Crystals that contain oxygen: formation energy and net spin moment per atom

For 14 crystals that contain oxygen, we calculated the formation energy and net spin moment per atom with PBE in VASP, and the results are collected in the table below. The column of mean atomic masses follows from the composition alone and required no calculation.

| crystal | mean atomic mass (u) | formation energy (eV/atom) | net moment per atom (μB) |
|---|---|---|---|
| RbKNiO2 (Cmcm) | 43 | −1.16 | 0.40 |
| CdCuGe2O6 (R3) | 42 | −1.25 | 0.10 |
| MnZnO2 (P1) | 38 | −1.41 | 0.00 |
| CrBiO3 (R32) | 62 | −1.42 | 0.60 |
| Mn4O5 (Cmcm) | 33 | −1.48 | 1.93 |
| CrFeO3 (R32) | 31 | −1.61 | 0.00 |
| Nb2IrRuO8 (Cmmm) | 51 | −1.78 | 0.08 |
| MgMnO2 (R-3m) | 28 | −1.98 | 1.25 |
| Sr2RhO4 (I4/mmm) | 49 | −1.98 | 0.16 |
| V3MoO8 (Cm) | 31 | −2.24 | 0.41 |
| Ca3VSbO7 (I4mm) | 34 | −2.39 | 0.14 |
| TiVO4 (Pmn2_1) | 27 | −2.69 | 0.17 |
| HfTi2VO8 (Cm) | 38 | −2.97 | 0.08 |
| La2ScTiO6 (R-3) | 47 | −3.36 | 0.10 |

A mean net spin moment per atom of 1.06 μB is found for the 3 crystals that contain manganese, and one of 0.20 μB for all others. The mean atomic mass and the net spin moment per atom do not appear to be related in any systematic way here.